### Crystals of space group Immm: computed formation energy, mean nearest-neighbour distance and density

Calculations with PBEsol in VASP were carried out for 13 crystals of space group Immm, and the resulting formation energy, mean nearest-neighbour distance and density are collected in the table. The column with the mean atomic mass is derived from the formula, not from the calculated results.

```
crystal      formation energy (eV/atom)  mean nearest-neighbour distance (Å)  mean atomic mass (u)  density (g/cm³)
Zr2TiO6                         -3.2900                               2.1158                  36.3             5.85
Mg5Zn2Se7                       -1.0073                               2.6834                  57.5             4.85
Zn3Se2S                         -0.4468                               2.5524                  64.4             6.10
K2SnO2                          -1.1407                               2.4228                  45.8             3.76
Zr3Hf2Si2N3                     -1.1047                               2.3271                  72.9             8.31
TaW3Si8                         -0.4600                               2.6197                  79.8             9.73
BaS2                            -1.4593                               2.4584                  67.2             3.84
Mg4AlInB12                      -0.0112                               1.9999                  20.5             3.56
Ta3Mo2C5                        -0.3666                               2.1943                  79.5            12.38
Mg5Zn2O7                        -2.4172                               2.1062                  26.0             4.57
ZrNbGe2                         -0.4837                               2.6758                  82.3             7.81
Au3Ir2                           0.4338                               2.7163                 195.1            20.50
Mg5Zn2S7                        -1.2115                               2.5517                  34.1             3.34
```

The largest mean nearest-neighbour distance in the table is found for Au3Ir2 (2.7163 Å), and the smallest mean nearest-neighbour distance for Mg4AlInB12 (1.9999 Å). Where a crystal has a higher mean atomic mass than another, its mean nearest-neighbour distance is in most cases larger as well. An exception is found for Ta3Mo2C5 and Mg5Zn2Se7: Ta3Mo2C5 has the higher mean atomic mass of the two (79.5 u against 57.5 u), yet its mean nearest-neighbour distance is smaller (2.1943 Å against 2.6834 Å). The same is seen when Zr3Hf2Si2N3 is compared with Mg5Zn2S7. Although the mean atomic mass of Zr3Hf2Si2N3 is higher (72.9 u vs. 34.1 u), the mean nearest-neighbour distance of Zr3Hf2Si2N3 is smaller, at 2.3271 Å compared with 2.5517 Å for Mg5Zn2S7.